**Table: volume per atom and elastic constant C13 of crystals of space group P3m1 that contain sulfur**

Runs in MACE with MACE-MPA-0 gave the volume per atom and elastic constant C13 of the 8 crystals of space group P3m1 that contain sulfur listed in the table. The mean atomic mass was added from the formula and did not come from the calculations.

| crystal | volume per atom (Å³) | C13 (GPa) | mean atomic mass (u) |
|---|---|---|---|
| LaGdSO2 | 18.6 | 68 | 72.0 |
| NaLiS2 | 19.9 | 10 | 23.5 |
| LiGaS2 | 20.7 | 24 | 35.2 |
| In2CS | 21.0 | 15 | 68.4 |
| BeHg2SeS2 | 23.3 | 39 | 92.2 |
| LaGd3S6 | 24.9 | 54 | 80.3 |
| MgHgS2 | 25.1 | 34 | 72.3 |
| Cd6TeSe3S2 | 29.9 | 28 | 91.9 |

Of the crystals in the table, Cd6TeSe3S2 had the largest volume per atom (29.9 Å³) and LaGdSO2 the smallest volume per atom (18.6 Å³). Crystals with a larger volume per atom mostly had a higher mean atomic mass as well. LiGaS2 and LaGdSO2 were one exception. Although LiGaS2 had the larger volume per atom (20.7 Å³, against 18.6 Å³ for LaGdSO2), its mean atomic mass of 35.2 u was lower than the 72.0 u of LaGdSO2. LiGaS2 and In2CS had nearly the same volume per atom (20.7 Å³ and 21.0 Å³) but clearly different values of mean atomic mass (35.2 u and 68.4 u).